Results for crystals of four elements: maximum zone-centre phonon frequency without LO shift, Young's modulus and Poisson's ratio

For each of 12 crystals of four elements, the maximum zone-centre phonon frequency without LO shift, Young's modulus and Poisson's ratio were calculated with PET-OMAD-S using UPET and are given in the table below.

<table>
<tr><th>crystal</th><th>structure</th><th>max. phonon at Γ, no LO shift (cm⁻¹)</th><th>Young's modulus (GPa)</th><th>Poisson's ratio</th></tr>
<tr><td>TaNbVN3</td><td>Amm2</td><td>612.03</td><td>503.10</td><td>0.23</td></tr>
<tr><td>TaNb5C2N4</td><td>C2/m</td><td>709.91</td><td>362.29</td><td>0.29</td></tr>
<tr><td>TiVSi2Ge2</td><td>F222</td><td>421.24</td><td>258.11</td><td>0.20</td></tr>
<tr><td>YScIn2N4</td><td>Cm</td><td>570.73</td><td>246.17</td><td>0.26</td></tr>
<tr><td>TaWBC</td><td>P-6m2</td><td>713.57</td><td>218.72</td><td>0.35</td></tr>
<tr><td>HfSi5Ge5C</td><td>Cm</td><td>703.65</td><td>94.16</td><td>0.32</td></tr>
<tr><td>Al2InAsP2</td><td>I-4m2</td><td>413.30</td><td>88.96</td><td>0.29</td></tr>
<tr><td>AlGa2Sb2As</td><td>P3m1</td><td>351.12</td><td>73.67</td><td>0.27</td></tr>
<tr><td>AlIn4Sb4As</td><td>R-3m</td><td>178.38</td><td>50.67</td><td>0.35</td></tr>
<tr><td>HgSnTeS</td><td>Pmm2</td><td>204.71</td><td>44.36</td><td>0.27</td></tr>
<tr><td>Mg2Zn2Te3Se</td><td>R3m</td><td>299.64</td><td>41.16</td><td>0.34</td></tr>
<tr><td>Cu2HgPbTe4</td><td>I-42m</td><td>181.09</td><td>36.57</td><td>0.37</td></tr>
</table>

- The maximum zone-centre phonon frequency without LO shift ranges from 178.38 cm⁻¹ for AlIn4Sb4As to 713.57 cm⁻¹ for TaWBC.
- As a rule, the Young's modulus is higher for the crystals whose maximum zone-centre phonon frequency without LO shift is higher.
- TaWBC departs from the tendency relative to TaNbVN3: a higher maximum zone-centre phonon frequency without LO shift (713.57 cm⁻¹ against 612.03 cm⁻¹) with a lower Young's modulus (218.72 GPa against 503.10 GPa).
- Averaged over the 3 crystals that contain carbon, the maximum zone-centre phonon frequency without LO shift is 709.04 cm⁻¹. Over the remaining crystals it is 359.14 cm⁻¹.
- TaNb5C2N4 and HfSi5Ge5C have nearly the same maximum zone-centre phonon frequency without LO shift (709.91 cm⁻¹ and 703.65 cm⁻¹) but clearly different Young's moduli (362.29 GPa and 94.16 GPa).